Calculated minimum optical phonon frequency, mean nearest-neighbour distance and Young's modulus of crystals of 5 elements

Below are 13 crystals of 5 elements with their minimum optical phonon frequency, mean nearest-neighbour distance and Young's modulus, each calculated with SevenNet-0 using SevenNet.

| crystal | min. optical phonon at Γ (cm⁻¹) | mean nearest-neighbour distance (Å) | Young's modulus (GPa) |
|---|---|---|---|
| Au2HgSiTe3S (Cm) | 14.35 | 2.474 | 10.4 |
| CsKBrNO8 (I-4m2) | 25.44 | 1.762 | 16.8 |
| Ba2Na4SrCaBi4 (C2/m) | 25.98 | 3.256 | 25.3 |
| ZnAg2GeSe2S2 (Fmm2) | 40.83 | 2.402 | 36.3 |
| K2SiSnCO7 (P2_1/m) | 43.65 | 1.717 | 39.3 |
| Al4Ga2As4PN (C222) | 68.79 | 2.256 | 72.5 |
| LaMnCuIr2As12 (P-1) | 38.22 | 2.475 | 80.0 |
| Ba3VGa3Si2O14 (P321) | 78.37 | 1.870 | 106.9 |
| Li2MgPbP2O8 (P-3) | −38.45 | 1.746 | 109.3 |
| SrLi2MgP2O8 (P-3) | 76.76 | 1.738 | 118.2 |
| BaSrHfNbO6 (Pmmm) | 40.85 | 2.238 | 185.4 |
| MgHfCdGeO6 (R3) | 86.31 | 1.988 | 205.4 |
| BaSrZrTiO6 (Pmmm) | −301.78 | 2.189 | 216.0 |

No clear pattern connects the Young's moduli in this table with the minimum optical phonon frequencies. The minimum optical phonon frequency ranges from −301.78 cm⁻¹ for BaSrZrTiO6 to 86.31 cm⁻¹ for MgHfCdGeO6. Negative entries in this table stand for imaginary phonon frequencies. Where one appears, the structure is not stable in the form given. Calculations of this kind do not show whether all of these crystals can be made. Some of them exist only on paper.